For 13 crystals with the zinc-blende structure, the table gives the minimum direct gaps as calculated with PBE0 in VASP. The structures used here are those relaxed with PBEsol. Unlike the other columns, the mean atomic mass is fixed by the chemical formula.

```
crystal  mean atomic mass (u)  minimum direct gap (eV)
HgTe                      164                    0.622
HgS                       116                    1.148
InAs                       95                    1.051
AlSb                       74                    3.085
SnC                        65                    2.299
CdO                        64                    1.653
AlAs                       51                    3.540
GaP                        50                    3.589
ZnS                        49                    4.159
LiBr                       43                    6.936
AlP                        29                    4.906
MgS                        28                    5.244
BP                         21                    5.069
```

A larger minimum direct gap generally goes with a lower mean atomic mass. Compare AlSb with CdO: the minimum direct gap is 3.085 eV and 1.653 eV, so AlSb has the larger minimum direct gap. The mean atomic mass of AlSb (74 u) is nevertheless higher than that of CdO (64 u).

The minimum direct gap ranges from 0.622 eV for HgTe to 6.936 eV for LiBr. The minimum direct gap decreases at every step along BP 5.069 eV, AlP 4.906 eV, GaP 3.589 eV, where only one element changes down a group.